**Calculated density of states near the Fermi level, formation energy, lattice parameter c and volume per atom for crystals of space group I4mm that contain gallium**

We report the density of states near the Fermi level, formation energy, lattice parameter c and volume per atom of 8 crystals of space group I4mm that contain gallium. All values were computed with PBEsol in GPAW 26.7.0.

| crystal | DOS within 0.2 eV of the Fermi level (states/eV per atom) | formation energy (eV/atom) | c (Å) | volume per atom (Å³) |
|---|---|---|---|---|
| BaZn3Ga | 0.60 | −0.242 | 10.5132 | 21.2 |
| GaAuSn | 0.43 | −0.079 | 11.7791 | 20.1 |
| SrZn3Ga | 0.44 | −0.283 | 10.5587 | 19.6 |
| LaGa3Rh | 0.61 | −0.725 | 10.4835 | 19.5 |
| LaGa3Cu | 0.30 | −0.584 | 10.3258 | 18.8 |
| CaZn3Ga | 0.38 | −0.287 | 10.6430 | 18.3 |
| GaCuSn | 0.39 | 0.065 | 11.5849 | 17.9 |
| GaMoAs | 0.22 | −0.277 | 8.3432 | 15.0 |

The volume per atom spans from 15.0 Å³ for GaMoAs to 21.2 Å³ for BaZn3Ga. Crystals with a higher density of states near the Fermi level tend to have a larger volume per atom. The trend is not strict. LaGa3Rh and GaAuSn run against this trend. LaGa3Rh has the higher density of states near the Fermi level (0.61 states/eV per atom against 0.43 states/eV per atom). Yet its volume per atom is smaller (19.5 Å³ against 20.1 Å³). The trend likewise fails for GaCuSn and LaGa3Cu. With 0.39 states/eV per atom against 0.30 states/eV per atom, GaCuSn has the higher density of states near the Fermi level. The volume per atom of GaCuSn (17.9 Å³) is still smaller than that of LaGa3Cu (18.8 Å³). Moving one element down its group gives CaZn3Ga 18.3 Å³, SrZn3Ga 19.6 Å³, BaZn3Ga 21.2 Å³. The volume per atom increases steadily.